**Elastic constant C11 and volume per atom of crystals with the wurtzite structure**

What follows is a table of 7 crystals with the wurtzite structure together with their elastic constant C11 and volume per atom, each value calculated with PW91 in GPAW.

| crystal | C11 (GPa) | volume per atom (Å³) |
|---|---|---|
| CdTe | 55 | 35.80 |
| AlSb | 92 | 29.92 |
| CdSe | 67 | 29.47 |
| InN | 205 | 15.94 |
| GaN | 331 | 12.11 |
| AlN | 377 | 10.67 |
| BN | 931 | 5.95 |

Among all entries, CdTe shows the largest volume per atom and BN the smallest volume per atom, with values of 35.80 Å³ and 5.95 Å³ respectively. For most pairs of crystals in the table, the one whose elastic constant C11 is higher has the smaller volume per atom. The tendency does not hold for AlSb and CdSe. Here the crystal with the higher elastic constant C11 is AlSb (92 GPa against 67 GPa), but the volume per atom of AlSb (29.92 Å³) is larger than that of CdSe (29.47 Å³). The series BN 5.95 Å³, AlN 10.67 Å³, GaN 12.11 Å³, InN 15.94 Å³ differs in a single element that descends one group, and along it the volume per atom goes up each time.